The table below lists the density and volume per atom of 15 crystals that contain ruthenium, calculated with r2SCAN in the unnamed plane-wave code. The mean atomic mass is not a result of the calculations. It follows directly from the formula.

| crystal | structure | density (g/cm³) | volume per atom (Å³) | mean atomic mass (u) |
|---|---|---|---|---|
| AlRu8W3 | R3m | 12.973 | 14.80 | 115.59 |
| NbCuPtRu | P4mm | 12.808 | 14.67 | 113.15 |
| RuTeSe | P2_13 | 8.513 | 20.00 | 102.55 |
| RuWN | R3m | 14.240 | 11.62 | 99.64 |
| CoRu7 | P4/mmm | 12.096 | 13.15 | 95.80 |
| VRu3 | P6_3/mmc | 10.951 | 13.42 | 88.54 |
| AlAgRhRu | F-43m | 9.748 | 14.43 | 84.71 |
| RuAs2 | Pnnm | 8.238 | 16.86 | 83.64 |
| RuGe2 | I4/mcm | 8.789 | 15.51 | 82.11 |
| NiRuGe2 | P2_1 | 9.438 | 13.42 | 76.26 |
| ZrRuSi | Pnma | 7.565 | 16.12 | 73.46 |
| TiAl5Ru6 | Cmmm | 8.113 | 13.46 | 65.77 |
| V3Ru | Cmcm | 8.011 | 13.16 | 63.47 |
| VRu2WO8 | Cmmm | 7.489 | 10.44 | 47.08 |
| TiV4RuW2O20 | Pm | 4.041 | 15.27 | 37.16 |

In most cases, the crystal with the higher density also has the higher mean atomic mass. Compare VRu3 and RuTeSe: VRu3 has a higher density, 10.951 g/cm³ against 8.513 g/cm³, and still its mean atomic mass of 88.54 u is lower than the 102.55 u of RuTeSe. RuTeSe ends up less dense than VRu3 despite its heavier atoms. Each atom of RuTeSe occupies 20.00 Å³, against 13.42 Å³ for VRu3, and because density is mean atomic mass over volume per atom, that difference in volume decides the comparison. At the top of the range in density sits RuWN with 14.240 g/cm³, and at the bottom TiV4RuW2O20 with 4.041 g/cm³. For the 4 entries that contain vanadium, the density averages 7.623 g/cm³. The remaining entries average 10.229 g/cm³.